**Computed effective electron mass and volume per atom of crystals of space group Amm2**

The unnamed code was used to compute the effective electron mass and volume per atom of 9 crystals of space group Amm2 with PBEsol. The table collects the results.

| crystal | electron mass (mₑ) | volume per atom (Å³) |
|---|---|---|
| Ba2Na3SrP3 | 0.34 | 26.6 |
| Ag5PS4I2 | 0.19 | 23.0 |
| BaCaHf2O6 | 0.69 | 14.0 |
| KScZr2O6 | 1.46 | 13.9 |
| BaCaSn2O6 | 0.20 | 13.6 |
| ScPb2SbO6 | 0.52 | 13.5 |
| SrCaSn2O6 | 0.21 | 13.3 |
| Sr2ZrGeO6 | 0.35 | 12.8 |
| Hf3SnO8 | 0.52 | 11.1 |

The volume per atom ranges from 11.1 Å³ for Hf3SnO8 up to 26.6 Å³ for Ba2Na3SrP3. Does the effective electron mass follow the volume per atom here? Not in any clear way. Compare BaCaHf2O6 and KScZr2O6. Their volume per atom barely differs: 14.0 Å³ against 13.9 Å³. Their effective electron mass does: 0.69 mₑ against 1.46 mₑ.